### Density of states near the Fermi level, change in volume per atom and substitution energy for point defects in crystals that contain germanium

Here is what I got for 7 point defects in crystals that contain germanium. The table lists their density of states near the Fermi level, change in volume per atom and substitution energy, all calculated with r2SCAN+rVV10 in the unnamed code.

```
crystal	crystal structure	defect	DOS within 0.4 eV of the Fermi level (states/eV per atom)	change in volume (%)	substitution energy (eV)
Ge3Bi2Te6	R3m	Se-doped, cell of 33 atoms	0.191	-0.8	-0.336
Ge2Sb2Te5	P-3m1	Li-doped, cell of 36 atoms	0.155	-0.5	-1.446
Fe3Ge	Fm-3m	Ni-doped, cell of 32 atoms	0.697	0.2	-0.651
GeSn6C5	P3m1	B-doped, cell of 36 atoms	0.050	0.4	-1.069
InGe2SbTe5	P3m1	I-doped, cell of 36 atoms	0.281	1.0	-0.127
Ni2Ge	P6_3/mmc	Pt-doped, cell of 36 atoms	0.541	1.4	0.059
Ti4Co7Ge6	Im-3m	Sn-doped, cell of 34 atoms	0.740	1.6	1.197
```

I see a tendency for a higher substitution energy to come with a larger change in volume per atom, with a few entries that don't follow it. One case that doesn't fit is Se-doped Ge3Bi2Te6 compared with B-doped GeSn6C5. The substitution energy of Se-doped Ge3Bi2Te6 is -0.336 eV and that of B-doped GeSn6C5 is -1.069 eV, but the change in volume per atom of Se-doped Ge3Bi2Te6 (-0.8 %) is smaller than the 0.4 % of B-doped GeSn6C5. Sn-doped Ti4Co7Ge6 has the largest change in volume per atom in the table at 1.6 %, and Se-doped Ge3Bi2Te6 has the smallest change in volume per atom at -0.8 %.